**Computed density and linear thermal expansion coefficient at 300 K across crystals that contain germanium**

I run r2SCAN calculations in VASP 6.6.1 for 6 crystals that contain germanium, and the table shows the resulting density and linear thermal expansion coefficient at 300 K.

\begin{tabular}{lrrr}
\hline
crystal & structure & density (g/cm³) & linear thermal expansion at 300 K (×10⁻⁶/K) \\
\hline
Si7Ge & Amm2 & 2.74 & 3 \\
Mg2Ge & antifluorite & 3.14 & 14 \\
SiGe & P-3m1 & 3.92 & 4 \\
SiGe & zinc blende & 3.91 & 4 \\
Mg2Ge & P4/nmm & 3.32 & 22 \\
NiSiGe & half-Heusler & 6.23 & 11 \\
\hline
\end{tabular}

Si7Ge has the smallest linear thermal expansion coefficient at 300 K, 3 ×10⁻⁶/K, and Mg2Ge (P4/nmm) the largest, 22 ×10⁻⁶/K. In this table, the linear thermal expansion coefficient at 300 K does not follow the density in any clear way.